### Data on crystals of space group R3: minimum direct gap, density and effective hole mass

For each of 16 crystals of space group R3, the table gives the minimum direct gap, density and effective hole mass as calculated with r2SCAN in VASP.

| crystal | minimum direct gap (eV) | density (g/cm³) | hole mass (mₑ) |
|---|---|---|---|
| NaHf2BiO6 | 3.721 | 8.6 | 2.816 |
| MgHfCdGeO6 | 3.711 | 7.3 | 2.007 |
| La2LuInO6 | 4.279 | 7.2 | 1.835 |
| LuAl2GaO6 | 4.846 | 6.6 | 3.184 |
| TiCd2SnO6 | 2.940 | 6.5 | 1.346 |
| Ag6SbPSe6 | 1.508 | 6.2 | 0.569 |
| ScAlIn2O6 | 3.226 | 5.8 | 1.603 |
| BaTiFe2O6 | 1.548 | 5.5 | 1.780 |
| Si5Ge2PbC4 | 0.469 | 5.1 | 0.391 |
| Cd3SeS2 | 1.366 | 5.0 | 0.358 |
| ScAl2GaSe6 | 1.309 | 4.9 | 0.859 |
| NaLiNb2O6 | 3.764 | 4.6 | 2.782 |
| Si5SnC6 | 3.023 | 4.1 | 0.630 |
| Al2Se3 | 1.684 | 3.9 | 1.263 |
| K6NbPSe8 | 2.241 | 3.2 | 1.327 |
| Li7VO6 | 2.152 | 2.7 | 1.111 |

The minimum direct gap ranges from 0.469 eV for Si5Ge2PbC4 to 4.846 eV for LuAl2GaO6. Crystals with a larger effective hole mass tend to have a larger minimum direct gap as well. Compare BaTiFe2O6 with Si5SnC6: the effective hole mass is 1.780 mₑ for BaTiFe2O6 and 0.630 mₑ for Si5SnC6, so larger for BaTiFe2O6, whereas the minimum direct gap of BaTiFe2O6, 1.548 eV, is smaller than that of Si5SnC6, 3.023 eV. Of the crystals listed, 9 contain oxygen. Their mean minimum direct gap is 3.354 eV, compared with 1.657 eV for the others.